### Results for crystals of two elements: net spin moment per atom and bulk modulus

Listed here are the net spin moment per atom and bulk modulus of 11 crystals of two elements. Each value was computed with LDA in CP2K.

| crystal | structure | net moment per atom (μB) | bulk modulus (GPa) |
|---|---|---|---|
| VI2 | CdI2 type | 1.000 | 24.31 |
| NiO | R-3m | 0.000 | 253.05 |
| MnSe | NiAs type | 0.000 | 65.63 |
| MnTe | NiAs type | 0.000 | 51.76 |
| Mn3Ge | Cu3Au type | 1.272 | 232.90 |
| FeO | rock salt | 1.999 | 238.39 |
| Al2Co | CdI2 type | 0.140 | 129.50 |
| ZnNi3 | Cu3Au type | 0.312 | 224.10 |
| Fe3Ge2 | P-6m2 | 1.106 | 176.20 |
| MnTe | rock salt | 2.200 | 56.47 |
| VBr2 | CdI2 type | 1.000 | 30.07 |

Knowing the bulk modulus of a crystal here says little about its net spin moment per atom.